## Table of electron affinity, ionisation energy and band gap for films with (100) faces

The table covers 13 films with (100) faces. For each one it lists the electron affinity, ionisation energy and band gap, as calculated in SIESTA with LDA.

```
crystal          crystal structure                    film  electron affinity (eV)  ionisation energy (eV)  band gap (eV)
Cd3Br4F2(100)               I4/mmm                  15.8 Å                    5.25                     7.1           1.81
TiO2(100)                     Pbcn                   4.6 Å                    4.98                     8.1           3.08
B3PN2(100)                    Imm2                   6.9 Å                    4.68                     6.1           1.39
ZnO(100)                  P4_2/mnm                  11.0 Å                    4.66                     5.9           1.28
TaAlO4(100)                  I-4m2                   5.7 Å                    4.56                     6.3           1.72
ZnHg2Te2Se(100)               Imm2                   6.6 Å                    4.25                     5.3           1.02
HfTiO4(100)                  I-4m2                   7.8 Å                    4.00                     7.0           3.00
GeSn(100)                     Pmna         8.6 Å, H-capped                    3.89                     4.5           0.64
Al2Ga2InP5(100)               Imm2                   3.9 Å                    3.80                     5.5           1.66
SiSn(100)                     Pmma         8.3 Å, H-capped                    3.49                     4.6           1.14
Pb2SeS(100)                 P4/nmm                   4.3 Å                    3.39                     4.9           1.55
YPO4(100)                        –  10 Å, O at the surface                    2.39                     7.4           4.99
ZrHfO4(100)                   Pmmn                   5.3 Å                    2.23                     4.7           2.46
```

The band gap runs from 0.64 eV for GeSn(100) up to 4.99 eV for YPO4(100). On the whole, band gap and ionisation energy move in the same direction here. Crystals with a larger band gap mostly show a higher ionisation energy.

ZrHfO4(100) and B3PN2(100) run against this: ZrHfO4(100) has the larger band gap (2.46 eV against 1.39 eV), yet its ionisation energy is lower (4.7 eV against 6.1 eV). Averaged over the 6 crystals that contain oxygen, the band gap is 2.75 eV, compared with 1.32 eV for the remaining ones.